Calculated surface energy and mean nearest-neighbour distance for films with (110) faces that contain nickel

The table lists the surface energy and mean nearest-neighbour distance of 12 films with (110) faces that contain nickel, all calculated with SevenNet-l3i5 in SevenNet 0.13.0.

| crystal | crystal structure | film | surface energy (J/m²) | mean nearest-neighbour distance (Å) |
|---|---|---|---|---|
| CoNi(110) | P4/mmm | 10.3 Å | 2.5 | 2.440 |
| BeNi(110) | CsCl type | 11.0 Å | 2.2 | 2.237 |
| NiMoSi(110) | half-Heusler | 4.0 Å | 1.9 | 2.342 |
| NiPt(110) | P4/mmm | 7.7 Å | 1.9 | 2.615 |
| MnAl2Ni(110) | P4/mmm | 7.9 Å | 1.7 | 2.501 |
| HfNiGe(110) | half-Heusler | 10.2 Å | 1.6 | 2.508 |
| FeNi(110) | P4/mmm | 3.4 Å | 1.6 | 2.421 |
| Co2NiSi6(110) | Immm | 12.2 Å | 1.2 | 2.296 |
| NiCu2(110) | fluorite | 11.4 Å | 1.2 | 2.366 |
| Ni3Sn4(110) | C2/m | 11.6 Å | 0.8 | 2.579 |
| NiPdSi2(110) | Pmm2 | 6.8 Å | 0.8 | 2.339 |
| CoNiRuGe6(110) | Imm2 | 9.8 Å | 0.8 | 2.433 |

The mean nearest-neighbour distance is largest for NiPt(110) at 2.615 Å and smallest for BeNi(110) at 2.237 Å. Across the table, the mean nearest-neighbour distance and the surface energy vary without a clear connection. NiMoSi(110) and NiPdSi2(110) nearly match in mean nearest-neighbour distance (2.342 Å and 2.339 Å). In surface energy they are clearly apart, with 1.9 J/m² for NiMoSi(110) and 0.8 J/m² for NiPdSi2(110).